## A survey of change in volume per atom and distance to the site's neighbours in point defects in crystals that contain gallium

Listed below are 12 point defects in crystals that contain gallium together with their change in volume per atom and distance to the site's neighbours, as calculated with r2SCAN in VASP 6.6.1.

```
crystal      crystal structure                                             defect  change in volume (%)  mean distance to neighbours (Å)
Ga2O3                     R-3c                                           12.5% Zr                 6.761                            2.125
Ga2CS                     P3m1     25% Cd, +2% biaxial strain in the (0001) plane                 4.231                            2.200
BaGaGeH                     Cm  25% La, +4.5% biaxial strain in the (11-20) plane                -1.307                            2.411
Al2Ga3InP6                Pmm2                         Cd-doped, cell of 24 atoms                 1.682                            2.530
GaAs                      Pa-3                                           6.25% Ge                 0.467                            2.547
GaSb               zinc blende                                             25% Ge                 2.949                            2.727
Al4GaSb5                  Imm2                                             20% Te                 1.325                            2.739
Ga2In2SbAs3               Amm2                                           12.5% Pb                 1.318                            2.804
GaInSb2                    R3m                         Sn-doped, cell of 28 atoms                 0.889                            2.834
Ga2Pt             antifluorite                         Pb-doped, cell of 24 atoms                 4.849                            2.897
MgGa3                 P6_3/mmc                         Al-doped, cell of 24 atoms                -0.336                            2.902
Ga                        Cmce    25% Pb, +2.4% biaxial strain in the (100) plane                20.222                            2.972
```

The distance to the site's neighbours does not follow the change in volume per atom in any recognisable way across this set. The distance to the site's neighbours is largest for Ga with 25% Pb (2.972 Å) and smallest for Ga2O3 with 12.5% Zr (2.125 Å).